We compute the volume per atom and density of 9 crystals that contain silicon with PET-OMat-S, using UPET 0.3.1, and collect the results in the table below. The mean atomic mass column reflects the composition only and is not a result of the calculations. Whether all of these crystals can be prepared remains open from such calculations, since some exist only on paper.

```
crystal	structure	volume per atom (Å³)	mean atomic mass (u)	density (g/cm³)
Si2Ge3Sn	Cc	24.23	65.46	4.487
HfCdSi2O7	C2	12.56	41.73	5.517
Li4InAgSi2	R-3m	15.51	38.33	4.103
Ni2PtRu2Si10	R3m	14.72	53.03	5.982
Hf6VSiC4	P-6m2	14.77	99.83	11.228
SiGeO4	P321	17.17	27.45	2.654
ZrTi2NbSi4	Pmmm	15.95	49.03	5.103
ZrSi2O6	C2	16.39	27.04	2.740
Si2Sn	antifluorite	23.89	58.29	4.052
```

A higher density mostly goes with a smaller volume per atom in this set. Si2Ge3Sn and ZrSi2O6 illustrate a departure: the density is 4.487 g/cm³ for Si2Ge3Sn and 2.740 g/cm³ for ZrSi2O6, but the volume per atom of Si2Ge3Sn (24.23 Å³) is larger than that of ZrSi2O6 (16.39 Å³). Density is the mean atomic mass divided by the volume per atom. For Si2Ge3Sn the mean atomic mass reaches 65.46 u, against 27.04 u for ZrSi2O6, and this more than compensates for its larger volume per atom, so Si2Ge3Sn is the denser crystal. Li4InAgSi2 and Si2Sn show that a similar density (4.103 g/cm³, 4.052 g/cm³) does not imply a similar volume per atom (15.51 Å³, 23.89 Å³). The largest volume per atom belongs to Si2Ge3Sn (24.23 Å³) and the smallest volume per atom to HfCdSi2O7 (12.56 Å³).